Crystals that contain bismuth and their calculated volume per atom and density of states near the Fermi level

For 9 crystals that contain bismuth, the volume per atom and density of states near the Fermi level listed in the table are results of calculations carried out with VASP 6.6.1 at the PBE+D3(BJ) level.

\begin{tabular}{lrrr}
\hline
crystal & structure & volume per atom (Å³) & DOS within 0.2 eV of the Fermi level (states/eV per atom) \\
\hline
In2AgBi2 & I4mm & 25.89 & 0.53 \\
BiSbAs2I2 & P-6m2 & 33.60 & 0.99 \\
In2BiSb & P4mm & 28.49 & 0.27 \\
TaBiSe4 & P-6m2 & 24.16 & 0.75 \\
Zn2BiBr & R3m & 30.43 & 0.16 \\
Bi3Se4 & R-3m & 28.31 & 0.40 \\
AlIn3Bi2Sb2 & Fmm2 & 27.76 & 0.28 \\
CuBiH4 & Cmmm & 10.97 & 0.22 \\
BiSe & wurtzite & 30.06 & 0.69 \\
\hline
\end{tabular}

Knowing the density of states near the Fermi level of a crystal in this set says little about its volume per atom, since the two vary without any evident pattern. Of the crystals in the table, BiSbAs2I2 has the highest density of states near the Fermi level, at 0.99 states/eV per atom, while Zn2BiBr has the lowest, at 0.16 states/eV per atom.